Values of maximum shift of a host atom and outward shift of the neighbours are given for 10 point defects in crystals that contain indium. They were obtained from SevenNet-l3i5+D3(BJ) calculations run in SevenNet.

```
crystal     crystal structure                                                                      defect  max. shift of a host atom (Å)  mean outward shift of neighbours (Å)
AlIn2N3                  P3m1                                  In vacancy (site 2 of 4), cell of 35 atoms                            0.1                                 0.046
AlInAs2                 P-4m2  As-on-Al antisite, +2% biaxial strain in the (001) plane, cell of 32 atoms                            0.1                                 0.057
GaIn3Se2S2                R3m                                   S vacancy (site 2 of 2), cell of 31 atoms                            0.1                                -0.141
In3As2P                  P3m1                         In vacancy (next to 3 As and 1 P), cell of 23 atoms                            0.3                                -0.341
Al6GaInN8                  Pm                                   N vacancy (site 1 of 8), cell of 31 atoms                            0.5                                -0.104
Sc2AlInN4                R-3m                                                Sc vacancy, cell of 31 atoms                            0.2                                 0.114
InAlN2                   P3m1                                                Al vacancy, cell of 35 atoms                            0.4                                 0.290
GaInSbP                  P3m1                                  Ga vacancy (site 3 of 3), cell of 35 atoms                            0.6                                -0.085
YSc2In2N5                R-3m                                  N vacancy (next to 6 Sc), cell of 29 atoms                            0.2                                 0.147
Ga3InSe3S                P3m1                  S-on-Ga antisite (next to 1 Ga and 3 Se), cell of 32 atoms                            0.3                                 0.035
```

No crystal in the table exceeds the Al vacancy in InAlN2 in outward shift of the neighbours (0.290 Å), and none falls below the In vacancy in In3As2P (-0.341 Å). The maximum shift of a host atom does not follow the outward shift of the neighbours in any consistent way here. Mean outward shift of the neighbours: 0.099 Å for the 5 crystals that contain nitrogen, -0.095 Å for the rest.